**Results for films that contain titanium: work function and density of states near the Fermi level**

This table collects our LDA results for the work function and density of states near the Fermi level of 15 films that contain titanium. We run all calculations in SIESTA. All structures have already been relaxed with PBEsol, and we use them as they are.

| crystal | crystal structure | film | work function (eV) | DOS within 0.2 eV of the Fermi level (states/eV per atom) |
|---|---|---|---|---|
| NaLiTi2O4(010) | C2/m | 7.3 Å | 2.3 | 0.292 |
| Ti2O3(0001) | R-3c | 9.3 Å | 2.7 | 1.019 |
| TiNb(100) | Cmmm | 8.1 Å | 3.2 | 1.298 |
| HfTiN2(010) | C2/m | 4.6 Å | 3.3 | 0.621 |
| TiCu(11-20) | WC type | 4.0 Å | 3.5 | 1.283 |
| Ti2CN(110) | P4/mmm | 8.5 Å | 3.7 | 0.262 |
| TiAl2(010) | Cmmm | 12.1 Å | 4.2 | 0.472 |
| TiMoN2(10-10) | P-3m1 | 9.8 Å | 4.2 | 0.446 |
| TiGeSb(100) | P4/nmm | 5.5 Å | 4.3 | 0.897 |
| TiNi2Pt2Mo(010) | Cm | 5.5 Å | 4.4 | 0.943 |
| TiSi2(010) | Fddd | 4.1 Å | 4.4 | 0.778 |
| TiAg3(111) | Cu3Au type | 9.4 Å | 4.4 | 1.219 |
| HfTiSi4(001) | C2/m | 12.8 Å | 4.7 | 0.330 |
| TiZnTe4(100) | P2/m | 11.8 Å | 5.3 | 0.529 |
| TiVO4(010) | Cmmm | 6.5 Å | 5.4 | 0.332 |

We find no clear link between density of states near the Fermi level and work function here. Of all entries, TiVO4(010) shows the largest work function (5.4 eV) and NaLiTi2O4(010) the smallest work function (2.3 eV).